The density, elastic constant C13 and elastic constant C33 of crystals of space group P4/mmm

For 9 crystals of space group P4/mmm, the density, elastic constant C13 and elastic constant C33 come from calculations with PET-OMat-S in UPET. The table collects them. The formula alone gives the mean atomic mass. No calculation was needed for it.

| crystal | density (g/cm³) | C13 (GPa) | mean atomic mass (u) | C33 (GPa) |
|---|---|---|---|---|
| TaAl | 10.3 | 109 | 104.0 | 236.4 |
| Co7Cu | 9.0 | 149 | 59.5 | 242.0 |
| Ti3Ag5 | 8.2 | 92 | 85.4 | 152.7 |
| ZnPbS2 | 6.2 | 23 | 84.2 | 114.2 |
| Zn2Ge2Te3Se | 6.2 | 20 | 92.2 | 103.5 |
| Ba2FeNiO6 | 6.1 | 69 | 48.5 | 147.9 |
| Sr2NbAlO6 | 5.2 | 96 | 39.1 | 271.6 |
| Mg3CdTe3Se | 5.2 | 29 | 80.9 | 96.3 |
| Sr2TiCrO6 | 5.1 | 107 | 37.1 | 238.4 |

Of all crystals in the table, Sr2NbAlO6 has the highest elastic constant C33 and Mg3CdTe3Se the lowest. Crystals with a higher elastic constant C33 mostly have a higher elastic constant C13 as well. An exception to the trend: Sr2NbAlO6 has a higher elastic constant C33 than TaAl (271.6 GPa against 236.4 GPa), but a lower elastic constant C13 (96 GPa against 109 GPa).